# Results for crystals of space group R3m that contain phosphorus: minimum direct gaps

Entries: 8 crystals of space group R3m that contain phosphorus. Columns: minimum direct gaps, as calculated with AM05 in VASP. The crystal structures had been relaxed with r2SCAN before these calculations. Only the mean atomic mass is not computed here. It is derived from the formula.

| crystal | mean atomic mass (u) | minimum direct gap (eV) |
|---|---|---|
| Y2MgP2Br2 | 60.6 | 1.280 |
| Y2CdP2Br2 | 73.1 | 0.477 |
| B5SbAs3P | 43.2 | 1.541 |
| Y2ZnP2Br2 | 66.4 | 0.219 |
| AlInAsP | 61.9 | 0.802 |
| AlGa2In2P5 | 55.1 | 0.896 |
| Al5SbAs3P | 51.2 | 0.797 |
| Al3In2As3P2 | 59.7 | 0.869 |

The minimum direct gap is largest for B5SbAs3P and smallest for Y2ZnP2Br2, at 1.541 eV and 0.219 eV. Crystals with a larger minimum direct gap mostly have a lower mean atomic mass. Not every pair follows this. For Y2MgP2Br2 the minimum direct gap is 1.280 eV, for Al5SbAs3P it is 0.797 eV, yet the mean atomic mass of Y2MgP2Br2, at 60.6 u, is higher than the 51.2 u of Al5SbAs3P.